### Crystals that contain aluminium, with calculated band gap, volume per atom and formation energy

For 11 crystals that contain aluminium, the band gap, volume per atom and formation energy given here were computed at the revTPSS level using VASP. Unlike the other columns, the mean atomic mass is obtained from the formula rather than from the calculations.

```
crystal,band gap (eV),volume per atom (Å³),formation energy (eV/atom),mean atomic mass (u)
Al2Ga2InSb5 (Cm),0.6,30.191,-0.07,91.7
AlSb (rock salt),0.0,23.034,0.04,74.4
HfAl3 (I4/mmm),0.0,16.770,-0.41,64.9
AlRu (CsCl type),0.0,13.254,-0.65,64.0
AlCu3 (I4/mmm),0.0,11.938,-0.19,54.4
Al2InAsP2 (I-4m2),1.5,23.013,-0.39,50.9
Al5As4P (R3m),1.4,22.478,-0.48,46.6
AlInO3 (cubic perovskite),0.0,9.989,-1.95,38.0
LaYAl2O6 (I-42m),3.6,10.547,-3.39,37.8
Ca3Al (Fm-3m),0.0,30.903,-0.03,36.8
Al3Ga3WO12 (R3),3.0,9.643,-2.28,35.0
```

- Of all entries, Ca3Al shows the largest volume per atom (30.903 Å³). At the other end stands Al3Ga3WO12, with 9.643 Å³.
- The formation energies and volumes per atom broadly follow each other: where the formation energy is higher, the volume per atom is mostly larger too.
- A case that does not fit is the comparison of AlCu3 (formation energy -0.19 eV/atom, volume per atom 11.938 Å³) with Al5As4P (formation energy -0.48 eV/atom, volume per atom 22.478 Å³), where the higher formation energy is accompanied by a smaller volume per atom.
- Averaged over the 3 crystals that contain oxygen, the volume per atom is 10.060 Å³. The remaining crystals average 21.448 Å³.